## Results for crystals that contain chlorine: density, bulk modulus and shear modulus

The following table holds 21 crystals that contain chlorine together with their density, bulk modulus and shear modulus, all calculated by me with LDA in SIESTA 5.4.2.

```
crystal        structure  density (g/cm³)  bulk modulus (GPa)  shear modulus (GPa)
Li6BrClO2         P4/mmm             2.74               58.83                 45.2
LiCl           rock salt             2.29               42.64                 29.9
Li3BrCl2          I4/mmm             2.83               36.18                 25.9
PbBiClO2            Cmcm             8.53               62.43                 24.8
Li6IBrCl4           Cmmm             3.00               34.49                 23.6
BaBiClO2            Cmcm             6.59               49.96                 21.9
Li3ICl2           I4/mmm             3.16               32.27                 21.1
Na4H3Cl            Pm-3m             1.66               27.84                 19.7
Pd2NCl             P-4m2             7.50              135.60                 18.6
Y3BiCl12           Im-3m             2.66               42.84                 16.6
BaSr3Cl8           Pm-3m             3.45               43.87                 15.1
LiAgCl2             R-3m             4.35               48.31                 14.3
Sn2SbCl            P-6m2             5.67               44.91                 13.7
BaCl2           fluorite             3.78               38.96                 13.6
Cu4ICl3            P-43m             5.07               62.77                 11.1
Mg4AsBr3Cl2        P-62m             3.17               39.12                 10.4
Cu2BrCl            P-4m2             5.13               66.71                 10.3
Cu4BrCl3           P-43m             4.86               68.82                  9.7
Mg4AsBr4Cl           P-6             3.32               37.52                  9.5
CuCl         zinc blende             4.55               71.00                  8.9
LiCuBrCl              Pm             3.79               40.34                  6.7
```

Crystals with a higher density mostly have a higher bulk modulus as well. I note an exception in BaCl2 and Li6BrClO2: BaCl2 has the higher density (3.78 g/cm³, against 2.74 g/cm³ for Li6BrClO2), while its bulk modulus of 38.96 GPa is lower than the 58.83 GPa of Li6BrClO2. A further exception is BaBiClO2 against CuCl: BaBiClO2 has the higher density (6.59 g/cm³ versus 4.55 g/cm³), but its bulk modulus is lower, at 49.96 GPa compared with 71.00 GPa.